Calculated gap between filled and empty levels and distance to the site's neighbours of point defects in crystals that contain zirconium

The table lists the gap between filled and empty levels and distance to the site's neighbours of 7 point defects in crystals that contain zirconium, calculated with PBEsol in CP2K 2026.2.

<table>
<tr><th>crystal</th><th>crystal structure</th><th>defect</th><th>gap between filled and empty levels (eV)</th><th>mean distance to neighbours (Å)</th></tr>
<tr><td>ZrO2</td><td>P2_1/c</td><td>Pb-doped, cell of 24 atoms</td><td>2.102</td><td>2.2531</td></tr>
<tr><td>ZrSiGeSnO8</td><td>Pm</td><td>6.25% N</td><td>0.783</td><td>2.0185</td></tr>
<tr><td>Ba2ZrHfO6</td><td>Fm-3m</td><td>25% V</td><td>0.196</td><td>2.0130</td></tr>
<tr><td>ScZrAgSe4</td><td>Imma</td><td>Al-doped, cell of 28 atoms</td><td>0.050</td><td>2.5921</td></tr>
<tr><td>ZrHfO4</td><td>P-4m2</td><td>25% Y</td><td>0.000</td><td>2.2535</td></tr>
<tr><td>BaZrS3</td><td>Pnma</td><td>8.33% Cl</td><td>0.000</td><td>2.6480</td></tr>
<tr><td>MgZrN2</td><td>R-3m</td><td>In-doped, cell of 28 atoms</td><td>0.000</td><td>2.3217</td></tr>
</table>

A mean gap between filled and empty levels of 0.770 eV is found for the 4 crystals that contain oxygen, against 0.017 eV for all other entries. As a rule, a larger gap between filled and empty levels goes with a smaller distance to the site's neighbours, though the pattern is not strict. One counterexample is Pb-doped ZrO2, whose gap between filled and empty levels of 2.102 eV is larger than that of Ba2ZrHfO6 with 25% V (0.196 eV), although its distance to the site's neighbours, 2.2531 Å, is larger than the 2.0130 Å of Ba2ZrHfO6 with 25% V.